**Computed volume per atom and transverse speed of sound of crystals that contain tellurium**

Here we have 15 crystals that contain tellurium, and the table gives their volume per atom and transverse speed of sound as we calculate them with PET-OMat-S in UPET 0.3.1.

| crystal | structure | volume per atom (Å³) | transverse speed of sound (km/s) |
|---|---|---|---|
| HgTe | P3_221 | 33.80 | 1.01 |
| CdAg2SiTe4 | Ama2 | 32.86 | 1.19 |
| Zn2Hg6Te6SeS | R3m | 32.86 | 1.42 |
| Cd6TeSe5 | P3m1 | 30.92 | 1.67 |
| MgZnCd2Te4 | Amm2 | 34.12 | 1.69 |
| ZnCd4Te3S2 | R3m | 30.71 | 1.73 |
| BaTe | rock salt | 44.56 | 1.80 |
| Be2Cd3TeS4 | I-4m2 | 22.51 | 1.94 |
| GeSn2Te2Se | P-3m1 | 29.15 | 1.96 |
| Mg5Hg2TeS6 | R3m | 25.63 | 2.10 |
| MgZn3Te2SeS | Pm | 26.49 | 2.17 |
| Zn6Te3Se2S | Pm | 25.84 | 2.18 |
| Fe2Te3 | P-31c | 20.57 | 2.20 |
| Zn5TeSe2S2 | I-4m2 | 23.30 | 2.40 |
| SiTeO4 | Cmmm | 11.22 | 4.04 |

When the volume per atom goes up, the transverse speed of sound mostly goes down. Compare BaTe with CdAg2SiTe4. With 44.56 Å³ against 32.86 Å³, BaTe has the larger volume per atom, yet its transverse speed of sound of 1.80 km/s comes out higher than the 1.19 km/s we find for CdAg2SiTe4. We also see it for MgZn3Te2SeS compared with Be2Cd3TeS4: MgZn3Te2SeS has the larger volume per atom, 26.49 Å³ to 22.51 Å³, while its transverse speed of sound of 2.17 km/s is higher than the 1.94 km/s we get for Be2Cd3TeS4. Of all these crystals, HgTe shows the lowest transverse speed of sound at 1.01 km/s, while SiTeO4 reaches 4.04 km/s, the highest transverse speed of sound here.